This table holds calculated transverse speed of sound, bulk modulus and elastic constant C13 for 11 crystals of space group I4/mmm, obtained with PET-OMat-S in UPET.

<table>
<tr><th>crystal</th><th>transverse speed of sound (km/s)</th><th>bulk modulus (GPa)</th><th>C13 (GPa)</th></tr>
<tr><td>Zr2Ta3N5</td><td>2.61</td><td>269.5</td><td>158.91</td></tr>
<tr><td>NbW4</td><td>2.60</td><td>267.0</td><td>176.46</td></tr>
<tr><td>Zr3Hf2N5</td><td>3.67</td><td>243.5</td><td>115.98</td></tr>
<tr><td>Ta8Pt</td><td>1.84</td><td>199.9</td><td>170.51</td></tr>
<tr><td>Co4Pt5</td><td>2.27</td><td>180.0</td><td>148.00</td></tr>
<tr><td>Ni2RuSi6</td><td>2.65</td><td>154.7</td><td>141.17</td></tr>
<tr><td>CoCu3</td><td>2.49</td><td>150.5</td><td>132.99</td></tr>
<tr><td>Hf2Pd</td><td>1.81</td><td>130.4</td><td>117.82</td></tr>
<tr><td>Sc2TiS4Cl2</td><td>3.18</td><td>42.9</td><td>12.09</td></tr>
<tr><td>Li3AuCl4</td><td>1.60</td><td>31.7</td><td>23.28</td></tr>
<tr><td>K3Fe2Cl7</td><td>2.03</td><td>21.8</td><td>16.32</td></tr>
</table>

The bulk modulus ranged from 21.8 GPa for K3Fe2Cl7 to 269.5 GPa for Zr2Ta3N5. Where the elastic constant C13 was higher, the bulk modulus was usually higher too. This did not hold for Ni2RuSi6 and Zr3Hf2N5. Ni2RuSi6 had a higher elastic constant C13 (141.17 GPa, against 115.98 GPa for Zr3Hf2N5), and yet its bulk modulus was lower: 154.7 GPa against 243.5 GPa.